## Properties of carbon vacancies in crystals that contain carbon: defect formation energy and outward shift of the neighbours

Listed here are defect formation energy and outward shift of the neighbours for 15 carbon vacancies in crystals that contain carbon. The values were obtained from calculations with PBE in Quantum ESPRESSO.

| crystal | crystal structure | defect | defect formation energy (eV) | mean outward shift of neighbours (Å) |
|---|---|---|---|---|
| Si5PbC6 | P3m1 | C vacancy (site 1 of 6), cell of 35 atoms | -2.2 | 0.092 |
| Si5Ge2C3 | P3m1 | C vacancy (site 2 of 3), cell of 29 atoms | -1.6 | -0.259 |
| In2CO | P3m1 | C vacancy, cell of 35 atoms | -1.6 | 0.059 |
| TiVCN | R3m | C vacancy, cell of 27 atoms | 0.4 | 0.146 |
| Ti2CN | R-3m | C vacancy, cell of 27 atoms | 0.8 | 0.111 |
| Ti4CN3 | Cmmm | C vacancy, cell of 31 atoms | 1.0 | 0.102 |
| ZrTa2C3 | P-3m1 | C vacancy (next to 3 Ta and 3 Zr), cell of 23 atoms | 1.1 | 0.061 |
| ZrC | rock salt | C vacancy, cell of 31 atoms | 1.1 | 0.082 |
| Hf2TiCN2 | P3m1 | C vacancy, cell of 23 atoms | 1.6 | 0.083 |
| ZrSiC2 | P3m1 | C vacancy (site 3 of 6), cell of 35 atoms | 1.7 | 0.141 |
| HfSiC2 | P3m1 | C vacancy (next to 1 Hf and 3 Si), cell of 31 atoms | 1.8 | 0.033 |
| Nb2AlC | P6_3/mmc | C vacancy, cell of 31 atoms | 2.5 | 0.010 |
| Nb2C | CdI2 type | C vacancy, cell of 26 atoms | 2.7 | 0.061 |
| SiC | zinc blende | C vacancy, cell of 53 atoms | 3.9 | 0.021 |
| C | diamond | C vacancy, cell of 31 atoms | 6.4 | 0.119 |

Of the listed crystals, the C vacancy in C has the highest defect formation energy, at 6.4 eV, and the C vacancy in Si5PbC6 the lowest, at -2.2 eV. The defect formation energy and the outward shift of the neighbours do not appear to be related in any clear way here.

The defects are neutral, and their energies are given for atoms exchanged with the pure elements.